The table lists the effective electron mass and band gap of 6 crystals that contain lanthanum, which I calculated with PBEsol in SIESTA 5.4.2. All structures come from an earlier relaxation with LDA. The mean atomic mass requires no calculation beyond the formula itself.

```
crystal	structure	electron mass (mₑ)	band gap (eV)	mean atomic mass (u)
La2YScO6	P4/mmm	0.7	1.75	51
LaLu2YO6	P-3m1	0.4	3.17	67
LaYSc2O6	Cm	1.4	3.18	41
LaYSc2O6	P-3m1	0.9	3.25	41
LaYAl2O6	P-3m1	0.4	3.56	38
LaY2ScSi4O14	C2	2.3	4.69	32
```

Of all entries, LaY2ScSi4O14 shows the largest band gap, at 4.69 eV, while the smallest band gap belongs to La2YScO6, at 1.75 eV. In general, where the band gap is larger, the mean atomic mass tends to be lower. One exception is LaLu2YO6: its band gap is larger than that of La2YScO6 (3.17 eV against 1.75 eV), yet its mean atomic mass is higher (67 u against 51 u). For LaLu2YO6 the band gap is 3.17 eV and the mean atomic mass 67 u. For LaYSc2O6 (Cm) the band gap is similar at 3.18 eV, but the mean atomic mass is clearly different at 41 u.